Calculated minimum direct gaps for crystals that contain oxygen

I ran PBEsol calculations in VASP on 11 crystals that contain oxygen, and the table below collects their minimum direct gaps. Before these calculations, all structures were relaxed with PBE. The mean atomic mass is not a calculated result. It follows directly from the formula.

```
crystal     structure  mean atomic mass (u)  minimum direct gap (eV)
Sc3Zn2GaO8         Cm                  33.1                    2.549
CaRh2O4        spinel                  44.3                    1.253
HfTiO4             Pc                  48.4                    3.271
LiHf2AlO6        Pmm2                  48.7                    2.616
MgTi2GeO6          R3                  28.9                    2.047
Nb2O5          I4/mmm                  38.0                    0.945
KLaTi2O6        I-42m                  37.0                    1.845
Sr2HfTiO6        I4/m                  49.8                    2.634
LaGa2BiO6      P4/mmm                  58.3                    2.657
Mg2SnO4        spinel                  33.0                    1.830
ZrHfO4          I-4m2                  55.6                    4.202
```

For minimum direct gap, the range runs from 0.945 eV for Nb2O5 up to 4.202 eV for ZrHfO4. On the whole, the mean atomic mass follows the minimum direct gap: a larger minimum direct gap mostly comes with a higher mean atomic mass. I note an exception in MgTi2GeO6 and Nb2O5. The minimum direct gap is 2.047 eV for MgTi2GeO6 and 0.945 eV for Nb2O5, and the mean atomic mass is 28.9 u and 38.0 u, so the mean atomic mass of MgTi2GeO6 is lower. Averaged over the 4 crystals that contain hafnium, the minimum direct gap is 3.181 eV, against 1.875 eV for the rest.